Below are the density of states near the Fermi level and work function of 10 films that contain germanium, all calculated with PBE using CP2K. The crystal structures used here had been relaxed beforehand with PBEsol.

| crystal | crystal structure | film | DOS within 0.2 eV of the Fermi level (states/eV per atom) | work function (eV) |
|---|---|---|---|---|
| TaGe2(0001) | P6_222 | 6.7 Å | 0.9 | 4.51 |
| LaPd2Ge2(100) | I4/mmm | 6.5 Å | 0.9 | 3.75 |
| Nb2GeS(010) | Imm2 | 5.2 Å | 0.7 | 4.20 |
| In3Ni5Ge2(10-10) | – | 8 Å, Ge at the surface | 0.7 | 4.59 |
| CoGe(100) | C2/m | 17.0 Å | 0.7 | 4.02 |
| Ta3Si2Ge4(001) | C222 | 13.4 Å | 0.7 | 4.51 |
| Pt2SiGe(010) | P2_1/m | 3.6 Å | 0.6 | 4.78 |
| PtIrSiGe(100) | Pmn2_1 | 7.2 Å | 0.5 | 4.87 |
| Si2Ge3C(010) | Cm | 5.4 Å | 0.4 | 5.00 |
| Si3GeC2(100) | I-4m2 | 8.2 Å | 0.2 | 4.58 |

- I split the table into the 5 crystals that contain silicon and the others. The mean density of states near the Fermi level is 0.5 states/eV per atom in the first group and 0.8 states/eV per atom in the second.
- The density of states near the Fermi level and the work function tend to move in opposite directions in this set.
- Against this trend, TaGe2(0001) has a work function of 4.51 eV, which is larger than the 4.02 eV of CoGe(100), although its density of states near the Fermi level of 0.9 states/eV per atom is higher than the 0.7 states/eV per atom of CoGe(100).
- Comparing Pt2SiGe(010) with Si3GeC2(100) gives another exception, since for Pt2SiGe(010) a higher density of states near the Fermi level (0.6 states/eV per atom against 0.2 states/eV per atom) comes together with a work function that is larger (4.78 eV against 4.58 eV).